# Results for crystals of two elements: volume per atom and density

Below are 13 crystals of two elements. Their volume per atom and density come from calculations with PBEsol+D3, run in GPAW 26.7.0. Unlike the other columns, the mean atomic mass was not computed. It is simply read off from the formula.

```
crystal             mean atomic mass (u)  volume per atom (Å³)  density (g/cm³)
LiH (rock salt)                     3.97                  7.50              0.9
KI (rock salt)                     83.00                 41.50              3.3
BN (zinc blende)                   12.41                  5.80              3.6
GaN (zinc blende)                  41.87                 11.66              6.0
AgCl (rock salt)                   71.66                 19.62              6.1
CuO (Cccm)                         39.77                 10.64              6.2
ZrC (rock salt)                    51.62                 12.49              6.9
NbB2 (P6/mmm)                      38.18                  8.91              7.1
AlCu3 (Cu3Au type)                 54.41                 11.58              7.8
Mo3Si (Pm-3n)                      78.98                 14.07              9.3
InAg3 (Cu3Au type)                109.61                 17.07             10.7
HfC (NiAs type)                    95.25                 12.10             13.1
TaN (WC type)                      97.48                 10.50             15.4
```

Compare the columns for mean atomic mass and volume per atom. Where the mean atomic mass is higher, the volume per atom is mostly larger too. Not every pair fits. Compare TaN (mean atomic mass 97.48 u, volume per atom 10.50 Å³) with ZrC (mean atomic mass 51.62 u, volume per atom 12.49 Å³). The mean atomic mass is higher for TaN, and yet the volume per atom is smaller. Of all the crystals here, KI has the largest volume per atom, with 41.50 Å³. The smallest volume per atom is found for BN, with 5.80 Å³.